For 12 crystals of space group Immm that contain silicon, we calculated the Young's modulus and transverse speed of sound with PET-OMat-S, using UPET 0.3.1, and gathered the results in the table. Unlike the other properties, the mean atomic mass needs no calculation beyond simple arithmetic, since it comes straight from the formula.

| crystal | Young's modulus (GPa) | transverse speed of sound (km/s) | mean atomic mass (u) |
|---|---|---|---|
| Mg6SiSn2 | 73.7 | 3.12 | 45.7 |
| Mg6SiGe2 | 99.6 | 3.90 | 35.5 |
| CoIr2Si6 | 116.5 | 2.35 | 68.0 |
| Co2PtSi6 | 128.5 | 2.71 | 53.5 |
| Pd2Pt4Si2Ge | 137.0 | 1.98 | 124.7 |
| TiNbSi2 | 179.7 | 3.60 | 49.2 |
| Mn3Fe6Si2Ge | 307.7 | 3.88 | 52.4 |
| Nb2MoSi6 | 315.0 | 4.78 | 50.0 |
| Ta2MoSi6 | 326.1 | 4.10 | 69.6 |
| VW2Si6 | 361.5 | 4.33 | 65.2 |
| TaW3Si8 | 364.8 | 3.99 | 79.8 |
| NbW3Si8 | 366.1 | 4.20 | 72.4 |

The Young's modulus generally follows the transverse speed of sound. Crystals with a higher transverse speed of sound mostly show a higher Young's modulus, even if not all of them do. The trend does not hold for Mg6SiSn2 and Pd2Pt4Si2Ge. With 3.12 km/s against 1.98 km/s, Mg6SiSn2 is the one whose transverse speed of sound is higher, but its Young's modulus is lower (73.7 GPa against 137.0 GPa). Take Mg6SiGe2 and Mn3Fe6Si2Ge. Their transverse speeds of sound are almost equal, at 3.90 km/s and 3.88 km/s, while their Young's moduli, at 99.6 GPa and 307.7 GPa, are clearly different.